**Overview of mean nearest-neighbour distance and band gap in crystals that contain sodium**

This table collects calculated mean nearest-neighbour distance and band gap for 10 crystals that contain sodium. The calculations used PBE and were carried out in GPAW. Mean atomic masses are taken from the chemical formulas, not from the calculations. With PBE, calculated band gaps usually fall below the measured ones.

| crystal | structure | mean atomic mass (u) | mean nearest-neighbour distance (Å) | band gap (eV) |
|---|---|---|---|---|
| Na2ZnGe | Cmcm | 46.0 | 2.7977 | 0.0 |
| NaScAg2P2 | P-62m | 57.6 | 2.6672 | 0.0 |
| NaBiH6 | R-3 | 29.8 | 1.9570 | 0.0 |
| NaCd3 | Fm-3m | 90.1 | 3.1086 | 0.0 |
| Na2CuSbI6 | P4/m | 99.3 | 3.0261 | 0.0 |
| NaSi | I4_1/acd | 25.5 | 2.6147 | 0.8 |
| NaSrP | P-62m | 47.2 | 3.0238 | 1.2 |
| NaI | CsCl type | 74.9 | 3.5207 | 2.3 |
| Na2WO4 | spinel | 42.0 | 1.9770 | 5.0 |
| KNaF2 | R-3m | 25.0 | 2.4823 | 6.0 |

NaI shows the largest mean nearest-neighbour distance in the table (3.5207 Å). The smallest mean nearest-neighbour distance belongs to NaBiH6 (1.9570 Å). As a rule, the mean nearest-neighbour distance rises as the mean atomic mass rises, although individual crystals deviate. The tendency does not hold for NaBiH6 and KNaF2. Although NaBiH6 has a higher mean atomic mass (29.8 u against 25.0 u), its mean nearest-neighbour distance is smaller (1.9570 Å against 2.4823 Å).